### Elastic constant C44 and Debye temperature, computed for crystals that contain oxygen

The table lists elastic constant C44 and Debye temperature for 12 crystals that contain oxygen. All values were calculated at the PBEsol level with VASP.

| crystal | structure | C44 (GPa) | elastic Debye temperature (K) |
|---|---|---|---|
| YO | rock salt | 65.2 | 520 |
| BaZnC2O6 | R-3m | 12.3 | 364 |
| ZnSiO3 | R32 | 86.7 | 656 |
| KLaZr2O6 | P4/mmm | 68.3 | 550 |
| CsAu3O2 | P-3m1 | 3.0 | 80 |
| NaTi2BiO6 | P4/mmm | 80.9 | 562 |
| TiRuO4 | I4_1md | 114.4 | 635 |
| FePbO2 | P4/mmm | 47.7 | 346 |
| Sn2SeO3 | R-3m | 44.8 | 347 |
| Y2ScAlO6 | P4/mmm | 91.1 | 692 |
| Li2NbBiO6 | R3 | 16.9 | 327 |
| ZnGa4CdO8 | F-43m | 90.7 | 480 |

The data show a general tendency for elastic constant C44 to increase as Debye temperature increases. One exception: Debye temperature is 364 K for BaZnC2O6 and 346 K for FePbO2, while elastic constant C44 is 12.3 GPa for BaZnC2O6 and 47.7 GPa for FePbO2, so the elastic constant C44 of BaZnC2O6 is lower despite its higher Debye temperature. Elastic constant C44: maximum 114.4 GPa for TiRuO4, minimum 3.0 GPa for CsAu3O2.